Results for crystals of space group P3m1: minimum optical phonon frequency and band gap

Using VASP with r2SCAN, we computed minimum optical phonon frequency and band gap for 18 crystals of space group P3m1. The values follow. The mean atomic mass is not a calculated result but follows from the formula.

| crystal | mean atomic mass (u) | min. optical phonon at Γ (cm⁻¹) | band gap (eV) |
|---|---|---|---|
| Hg4TeSeS2 | 134.1 | 14 | 0.000 |
| InAgS2 | 71.7 | 30 | 0.000 |
| VGe2B | 51.8 | 147 | 0.000 |
| AgInTe2 | 119.5 | 24 | 0.000 |
| Ga2PN | 46.1 | 92 | 0.000 |
| Al2GaInP4 | 45.3 | 58 | 1.532 |
| InBP2 | 46.9 | 89 | 0.000 |
| MgHg2Te2Se | 126.6 | 18 | 0.000 |
| Cd2HgSeS2 | 94.8 | 23 | 0.394 |
| Al3Sb2As | 66.6 | 51 | 0.827 |
| Mg2TeS | 52.1 | 68 | 2.124 |
| GaIn2Sb3 | 110.8 | 36 | 0.000 |
| AlGa3P4 | 45.0 | 74 | 1.754 |
| AlGa3Sb4 | 90.4 | 40 | 0.427 |
| Ga2SbP | 73.0 | 51 | 0.000 |
| In2PN | 68.7 | 62 | 0.000 |
| MoSiC2 | 37.0 | 166 | 0.000 |
| B4Sb2AsP | 49.1 | 84 | 0.436 |

Values of minimum optical phonon frequency run from 14 cm⁻¹ (Hg4TeSeS2) up to 166 cm⁻¹ (MoSiC2). Where the mean atomic mass is higher, the minimum optical phonon frequency is usually lower. One case against the tendency is VGe2B versus Al2GaInP4: mean atomic mass 51.8 u against 45.3 u, but minimum optical phonon frequency 147 cm⁻¹ against 58 cm⁻¹, so the minimum optical phonon frequency of VGe2B is higher.